## Worked example with hydrogen interstitials: maximum shift of a host atom and defect formation energy

Below you will find 18 hydrogen interstitials. Their maximum shift of a host atom and defect formation energy were calculated with PET-OMAD-S, and UPET 0.3.1 was the program used.

| crystal | crystal structure | defect | max. shift of a host atom (Å) | defect formation energy (eV) |
|---|---|---|---|---|
| AlIn2SbP2 | I4mm | H interstitial, cell of 31 atoms | 1.76 | −0.086 |
| CaZnBiF | P4/nmm | H interstitial, cell of 33 atoms | 1.18 | 0.610 |
| MgCdSeS | R3m | H interstitial, cell of 29 atoms | 0.72 | 1.164 |
| Mg3TeC | Pm-3m | H interstitial, cell of 36 atoms | 0.21 | −0.034 |
| Al3InC3 | P-6m2 | H interstitial, cell of 29 atoms | 0.16 | −0.501 |
| Hf2Cu | I4/mmm | H interstitial, −0.8% biaxial strain in the (001) plane, cell of 28 atoms | 0.15 | −0.537 |
| ZrN | rock salt | H interstitial, cell of 33 atoms | 0.12 | 1.275 |
| Mg4Pd3 | R-3 | H interstitial, cell of 29 atoms | 0.12 | −0.055 |
| YIr2 | cubic Laves | H interstitial, cell of 25 atoms | 0.10 | 0.109 |
| ZrTaC2 | R-3m | H interstitial, cell of 29 atoms | 0.08 | 1.141 |
| TiAl3 | I4/mmm | H interstitial, cell of 37 atoms | 0.06 | 0.082 |
| Na2H | CdI2 type | H interstitial, cell of 28 atoms | 0.06 | −0.044 |
| ZrH | P4_2/mmc | H interstitial, cell of 33 atoms | 0.06 | 0.083 |
| GaCu6Sn | P-6m2 | H interstitial, cell of 25 atoms | 0.05 | 0.296 |
| WP | Pnma | H interstitial, cell of 33 atoms | 0.05 | 0.820 |
| HfH2 | I4/mmm | H interstitial, cell of 49 atoms | 0.03 | 0.261 |
| TiB2 | P6/mmm | H interstitial, cell of 25 atoms | 0.03 | 1.098 |
| Ti2C | Fd-3m | H interstitial, cell of 25 atoms | 0.01 | −1.206 |

Among these crystals, the H interstitial in ZrN has the highest defect formation energy (1.275 eV). The lowest value, −1.206 eV, is found for the H interstitial in Ti2C. A first guess might be that defect formation energy and maximum shift of a host atom go together, but in this table they show no clear relation. Here is another way to group the data. Taking only the 3 crystals that contain zirconium, the mean defect formation energy is 0.833 eV. All the others give 0.132 eV.

The defects are neutral, and their energies are for atoms exchanged with the pure elements.